Computed net spin moments per atom for crystals of space group Pmm2

The following 15 crystals of space group Pmm2 are shown with net spin moments per atom. The calculations used r2SCAN and were run in the unnamed plane-wave code. Before these calculations, all crystal structures had been relaxed with PBEsol. The mean atomic mass needs no calculation. The formula alone fixes it.

| crystal | net moment per atom (μB) | mean atomic mass (u) |
|---|---|---|
| MnFe2Ni5Pd4 | 1.272 | 74 |
| Ba2VMnO6 | 0.400 | 48 |
| MnFe2Ni8Pt | 1.333 | 69 |
| CaMnAsBr | 1.250 | 62 |
| In2Co3Pd3Sn2 | 0.416 | 96 |
| Hf2TiTaO8 | 0.081 | 59 |
| Ni6PtRu | 0.844 | 81 |
| MnNi6Pt | 1.057 | 75 |
| In2Co3Cu3Bi2 | 0.286 | 102 |
| Ba2VFeO6 | 0.457 | 48 |
| CaMnBiBr | 1.250 | 96 |
| MnFe2Ni6Pt3 | 1.319 | 92 |
| FeNi6Pt | 0.966 | 75 |
| In2Co3Ag3Bi2 | 0.284 | 115 |
| MnFe2Pd8Pt | 1.154 | 101 |

The net spin moment per atom ranges from 0.081 μB for Hf2TiTaO8 to 1.333 μB for MnFe2Ni8Pt. The mean atomic mass and the net spin moment per atom show no clear relation here.